Computed surface energy and mean nearest-neighbour distance for films with (010) faces

The table below lists the surface energy and mean nearest-neighbour distance of 9 films with (010) faces, which I calculated with MACE-MPA-0 in MACE 0.3.16.

```
crystal         crystal structure    film  surface energy (J/m²)  mean nearest-neighbour distance (Å)
NiPdSi2(010)               P2_1/m  10.2 Å                  1.573                                 2.32
Fe3Co2Pt(010)                Cmmm  17.5 Å                  2.460                                 2.54
ReW3(010)                    Immm   8.9 Å                  2.990                                 2.68
Li2NbSbO6(010)               Amm2  13.3 Å                  0.181                                 1.93
TiAl6W(010)                  C2/m   5.7 Å                  1.844                                 2.65
TiTaSi2(010)                 Immm   4.5 Å                  1.185                                 2.58
LaTaO4(010)                Cmc2_1  15.0 Å                  0.695                                 2.03
TeO2(010)              P2_12_12_1   7.7 Å                  0.310                                 1.89
PtSi(010)                    Pnma   7.2 Å                  1.455                                 2.40
```

I obtain the highest surface energy for ReW3(010), with 2.990 J/m², and the lowest for Li2NbSbO6(010), with 0.181 J/m². Looking at the mean nearest-neighbour distances and surface energies together, a larger mean nearest-neighbour distance is mostly accompanied by a higher surface energy. For TiTaSi2(010) and NiPdSi2(010), the trend is reversed: TiTaSi2(010) has the larger mean nearest-neighbour distance of the two (2.58 Å and 2.32 Å), but the surface energy of TiTaSi2(010) (1.185 J/m²) is lower than that of NiPdSi2(010) (1.573 J/m²). I find a mean surface energy of 0.395 J/m² for the 3 crystals that contain oxygen, and 1.918 J/m² for the rest.